For 9 films with (010) faces, the table gives the work function and density of states near the Fermi level. These are calculated values, obtained with PBE+rVV10L in VASP 6.6.1. Before these calculations, the structures were relaxed with a different method, PBE.

```
crystal          crystal structure                    film  work function (eV)  DOS within 0.2 eV of the Fermi level (states/eV per atom)
TiW(010)                      Cmmm                   6.8 Å               4.783                                                        1.6
Nb2AsP(010)                   Imm2                   5.1 Å               4.471                                                        1.0
Mo2AsP(010)                 Pmc2_1                  19.2 Å               3.644                                                        0.6
PtIrO4(010)                   Cmmm                  12.9 Å               6.374                                                        0.6
TiGe2(010)                    Fddd                   8.7 Å               4.468                                                        0.6
CuAuSn8(010)                  C222                  17.7 Å               4.062                                                        0.5
Ca4AgAuSi2(010)                  –  8 Å, Au at the surface               2.985                                                        0.5
Ta2NbC3(010)                  Immm                   9.0 Å               3.611                                                        0.3
Hf2TiCN2(010)                 Imm2                   9.0 Å               2.857                                                        0.3
```

The work function is largest for PtIrO4(010), at 6.374 eV, and smallest for Hf2TiCN2(010), at 2.857 eV. If we compare two crystals, the one with the larger work function will in most cases also have the higher density of states near the Fermi level. PtIrO4(010) and Nb2AsP(010) go against the tendency. Although the work function of PtIrO4(010) is larger (6.374 eV versus 4.471 eV), its density of states near the Fermi level is lower than that of Nb2AsP(010) (0.6 states/eV per atom versus 1.0 states/eV per atom).